## Crystals of space group P4/mmm that contain tin compared by band gap, density and volume per atom

Using SIESTA 5.4.2 at the optB88-vdW level, we have calculated the band gap, density and volume per atom of 11 crystals of space group P4/mmm that contain tin, and the table below sets them side by side.

<table>
<tr><th>crystal</th><th>band gap (eV)</th><th>density (g/cm³)</th><th>volume per atom (Å³)</th></tr>
<tr><td>Ca3Ti2SnO9</td><td>1.880</td><td>4.306</td><td>12.307</td></tr>
<tr><td>Sr3Ti2SnO9</td><td>1.849</td><td>5.384</td><td>12.775</td></tr>
<tr><td>Ba3Ti2SnO9</td><td>1.732</td><td>6.275</td><td>13.592</td></tr>
<tr><td>BaCa2Sn3O9</td><td>0.497</td><td>5.681</td><td>13.985</td></tr>
<tr><td>SrSn2PbO6</td><td>0.461</td><td>7.334</td><td>14.223</td></tr>
<tr><td>BaSr2Sn3O9</td><td>0.309</td><td>6.298</td><td>14.284</td></tr>
<tr><td>Mg4SiSn</td><td>0.000</td><td>2.815</td><td>23.988</td></tr>
<tr><td>CaZnSn2</td><td>0.000</td><td>5.795</td><td>24.565</td></tr>
<tr><td>CaHgSn2</td><td>0.000</td><td>7.642</td><td>25.971</td></tr>
<tr><td>ZnCdSn2O4</td><td>0.000</td><td>6.826</td><td>14.572</td></tr>
<tr><td>CaCdSn2</td><td>0.000</td><td>6.177</td><td>26.203</td></tr>
</table>

We can see a general tendency here: where the volume per atom is larger, the band gap is mostly smaller. The 3 crystals that contain titanium have a mean band gap of 1.820 eV, while the remaining ones average 0.158 eV.

These calculations do not show whether each crystal here can be made, and a few of them exist only on paper.